# Single layers, calculated minimum direct gap and ionisation energy

The table lists the minimum direct gap and ionisation energy of 9 single layers, calculated with rVV10 in VASP.

| crystal | minimum direct gap (eV) | ionisation energy (eV) |
|---|---|---|
| PbBr2 | 3.03 | 7.124 |
| InBiI2Br4 | 2.22 | 6.781 |
| MgPSe3 | 1.91 | 6.016 |
| V2Pd3S8 | 1.72 | 6.940 |
| PtSe2 | 1.42 | 5.786 |
| GaAsP2Se6 | 1.12 | 5.332 |
| PtSnSe4 | 1.09 | 5.597 |
| ThTe3 | 0.79 | 5.633 |
| Sc4Te5Se | 0.42 | 5.348 |

The ionisation energy and the minimum direct gap generally rise together across the table. ThTe3 and GaAsP2Se6 run against this tendency: ThTe3 has the higher ionisation energy (5.633 eV against 5.332 eV), yet its minimum direct gap is smaller (0.79 eV against 1.12 eV). The largest minimum direct gap in the table belongs to PbBr2, at 3.03 eV. The smallest minimum direct gap belongs to Sc4Te5Se, at 0.42 eV.